## Calculated formation energy, volume per atom and band gap of crystals that contain scandium

Using VASP 6.6.1 at the PBEsol level, we calculated the formation energy, volume per atom and band gap of 14 crystals that contain scandium. The results are tabulated below. Calculations with PBEsol generally give band gaps that are smaller than measured.

```
crystal        structure  formation energy (eV/atom)  volume per atom (Å³)  band gap (eV)
LaMgScO4            I4mm                     −3.0711                12.108            2.7
ScAl2InO6          P-3m1                     −2.8780                10.635            2.9
LaScAl4Bi2O12      P-42m                     −2.7393                10.412            2.5
Y2Sc4AlN7           I4mm                     −1.7908                11.888            0.0
Y2ScInN4             R3m                     −1.3973                13.069            0.8
LaSc3P4            Pm-3m                     −1.3951                20.488            0.0
LaScAlN3            P3m1                     −1.3514                12.213            0.0
ScAl4Ga3N8            Cm                     −1.1738                11.250            3.1
ScAgSeS              R3m                     −1.1200                19.740            1.0
ScNiPtSi2           I4mm                     −0.7962                14.974            0.0
Sc2In2Te3Se3        Imm2                     −0.7632                27.387            0.0
Sc2CdAuGe2          Pmm2                     −0.5363                18.384            0.0
ScIn6BN8           P-42m                     −0.2579                13.725            0.4
MgScInC            P-6m2                     −0.1806                18.388            0.0
```

Crystals with a larger volume per atom generally have a higher formation energy as well, although the trend is not without exceptions. The tendency does not hold for LaSc3P4 and ScIn6BN8. The volume per atom is 20.488 Å³ for LaSc3P4 and 13.725 Å³ for ScIn6BN8, while the formation energy is −1.3951 eV/atom and −0.2579 eV/atom respectively, so the formation energy of LaSc3P4 is lower. In terms of volume per atom, the extremes are Sc2In2Te3Se3 (27.387 Å³) and LaScAl4Bi2O12 (10.412 Å³).